For 16 crystals that contain silver, we calculated the density, volume per atom and formation energy with r2SCAN, using the unnamed code, and collect the results in the following table.

| crystal | density (g/cm³) | volume per atom (Å³) | formation energy (eV/atom) |
|---|---|---|---|
| AgAu2Sn (P4/mmm) | 13.3 | 19.34 | -0.0403 |
| Ag10P2S8I3Cl (Cm) | 5.4 | 23.36 | -0.3328 |
| In4Ag3 (I4/mmm) | 8.5 | 21.97 | 0.0088 |
| In3Ag4Au (P-6m2) | 9.9 | 20.35 | 0.0380 |
| Ag8Sn (I4/mmm) | 10.1 | 17.95 | 0.0150 |
| LiNb2AgO6 (R3) | 5.6 | 11.66 | -2.4163 |
| Al2CuAgS4 (I-42m) | 3.7 | 19.70 | -0.9240 |
| In4Ni5Cu2Ag2Pd3 (Cm) | 10.1 | 14.58 | -0.1162 |
| GaAg9Sn2 (P-3m1) | 9.7 | 18.27 | 0.0445 |
| Ag2Br3 (R-3c) | 5.7 | 26.44 | -0.4810 |
| In8NiAg3 (P422) | 8.4 | 21.37 | -0.0534 |
| Al6Ni3Ag (P-3m1) | 5.1 | 14.49 | -0.4516 |
| In4Ni6AgPd (Pmm2) | 8.7 | 16.36 | -0.0171 |
| AgO (P4_2/mmc) | 7.1 | 14.52 | -0.1547 |
| ZnCu2Ag (Heusler) | 9.2 | 13.49 | 0.0432 |
| Li2In2Ag (R3m) | 6.1 | 19.02 | -0.2831 |

Of all entries, GaAg9Sn2 shows the highest formation energy, at 0.0445 eV/atom, while LiNb2AgO6 shows the lowest formation energy, at -2.4163 eV/atom. In most cases, a higher formation energy goes together with a higher density. A comparison of ZnCu2Ag with AgAu2Sn runs against this tendency: ZnCu2Ag has a higher formation energy (0.0432 eV/atom against -0.0403 eV/atom), and yet its density, 9.2 g/cm³, is lower than the 13.3 g/cm³ of AgAu2Sn.